# Table of surface energy and work function for films with (100) faces

The data set covers 16 films with (100) faces. For each of them the surface energy and work function were calculated in the unnamed plane-wave code with PBE, and the results are listed in the table.

| crystal | crystal structure | film | surface energy (J/m²) | work function (eV) |
|---|---|---|---|---|
| LiTiO2(100) | I4_1/amd | 4.1 Å | 0.818 | 1.9 |
| SrCa5(100) | C2/m | 6.5 Å | 0.421 | 2.8 |
| TiSi(100) | Pnma | 13.1 Å | 2.324 | 2.9 |
| HfTi2(100) | C2/m | 10.6 Å | 2.054 | 3.4 |
| Y2AlSi2(100) | Immm | 8.2 Å | 1.411 | 3.7 |
| TiW2(100) | C2/m | 3.9 Å | 2.846 | 3.9 |
| ZrHf3N4(100) | Imm2 | 6.3 Å | 2.403 | 3.9 |
| Al4Cu3(100) | C2/m | 17.4 Å | 1.039 | 4.3 |
| Ni3Te2(100) | P2_1/m | 12.2 Å | 0.234 | 4.3 |
| NiRuGe2(100) | P2_1 | 4.8 Å | 1.320 | 4.5 |
| Ru2SiGe(100) | P2_1 | 19.2 Å | 1.766 | 4.6 |
| WAs2(100) | C2/m | 16.0 Å | 1.107 | 4.6 |
| Ag3Pd(100) | I4/mmm | 4.1 Å | 1.003 | 4.6 |
| CoNi2Si6(100) | Immm | 7.6 Å | 1.359 | 4.9 |
| Sr2NiMoO6(100) | I4/m | 8.4 Å | 0.891 | 4.9 |
| Cu3SbSe4(100) | I-42m | 11.5 Å | 0.473 | 5.0 |

No clear trend connects the surface energy with the work function here. Among the crystals listed, the highest surface energy belongs to TiW2(100) (2.846 J/m²) and the lowest surface energy to Ni3Te2(100) (0.234 J/m²).